We calculated the minimum optical phonon frequency, maximum zone-centre phonon frequency without LO shift and mean nearest-neighbour distance of 14 crystals that contain scandium with PET-OMAD-S, using UPET. The values are collected below.

```
crystal      structure  min. optical phonon at Γ (cm⁻¹)  max. phonon at Γ, no LO shift (cm⁻¹)  mean nearest-neighbour distance (Å)
ScAg            P4/nmm                              110                                212.47                                2.860
ScAu2           I4/mmm                               98                                221.59                                2.854
ScAlAg2        Heusler                               98                                235.60                                2.818
ScAsS2            C2/c                             -149                                350.54                                2.487
Sc3GaPb          Pm-3m                               61                                351.06                                2.706
ScRh3B           Pm-3m                              134                                587.76                                2.202
Sc2CuGeN4        P-6m2                               60                                613.79                                2.005
Sc2AlN3           Immm                              142                                630.40                                2.122
Y2Sc5N7           C2/m                              155                                643.27                                2.245
ScAlGa2N4         Cmmm                              142                                650.76                                2.083
Sc2Al3In3N8       Cmm2                               96                                692.45                                2.000
YSc2AlN4          P2/m                             -107                                693.65                                2.207
Sc3Al2BN6         P3m1                             -152                               1170.09                                1.867
Sc2H2C           I-4m2                              187                               1592.92                                2.022
```

There is a general tendency for the mean nearest-neighbour distance to be smaller in crystals where the maximum zone-centre phonon frequency without LO shift is higher. The tendency does not hold for YSc2AlN4 and Sc2CuGeN4. With a maximum zone-centre phonon frequency without LO shift of 693.65 cm⁻¹ against 613.79 cm⁻¹, YSc2AlN4 still has a mean nearest-neighbour distance of 2.207 Å, which is larger than the 2.005 Å of Sc2CuGeN4. The mean nearest-neighbour distance is largest for ScAg and smallest for Sc3Al2BN6, with values of 2.860 Å and 1.867 Å. Negative entries in the phonon table stand for imaginary frequencies. They show that the structure is not stable in this form.